The table below lists the maximum shift of a host atom, density of states near the Fermi level and defect formation energy of 8 point defects in crystals that contain oxygen, as calculated with PBEsol in VASP 6.6.1.

\begin{tabular}{lrrrrr}
\hline
crystal & crystal structure & defect & max. shift of a host atom (Å) & DOS within 0.4 eV of the Fermi level (states/eV per atom) & defect formation energy (eV) \\
\hline
IrRuO4 & P-42\_1m & O vacancy (next to 1 Ir and 2 Ru), cell of 23 atoms & 0.119 & 0.56 & 3.9 \\
IrO2 & P4\_2/mnm & H interstitial, +0.75\% biaxial strain in the (001) plane, cell of 25 atoms & 0.302 & 0.45 & 0.0 \\
GeFe2O4 & spinel & O vacancy, cell of 27 atoms & 0.305 & 0.36 & 2.9 \\
SrLaCuO4 & I4mm & O vacancy (next to 1 Cu and 1 La), cell of 34 atoms & 0.176 & 0.26 & 2.4 \\
ReW2O9 & Cmmm & O vacancy (site 1 of 4), cell of 23 atoms & 0.247 & 0.26 & 3.8 \\
La2BiO2 & I4/mmm & Bi vacancy, cell of 24 atoms & 0.114 & 0.22 & 1.4 \\
TiIr2WO8 & Cmm2 & O vacancy (site 2 of 4), cell of 23 atoms & 0.633 & 0.17 & 3.7 \\
Mg2ZnHgO4 & P4/mmm & Mg vacancy, cell of 31 atoms & 0.219 & 0.13 & 3.8 \\
\hline
\end{tabular}

The defect formation energy ranges from 0.0 eV for the H interstitial in IrO2 to 3.9 eV for the O vacancy in IrRuO4. The table offers no clear connection between the maximum shift of a host atom of a crystal and its defect formation energy. With a maximum shift of a host atom of 0.302 Å, the H interstitial in IrO2 closely matches the O vacancy in GeFe2O4 (0.305 Å), but the defect formation energy of the H interstitial in IrO2, 0.0 eV, is clearly distinct from the 2.9 eV of the O vacancy in GeFe2O4.

The energies quoted refer to neutral defects and to exchange of atoms with the pure elements.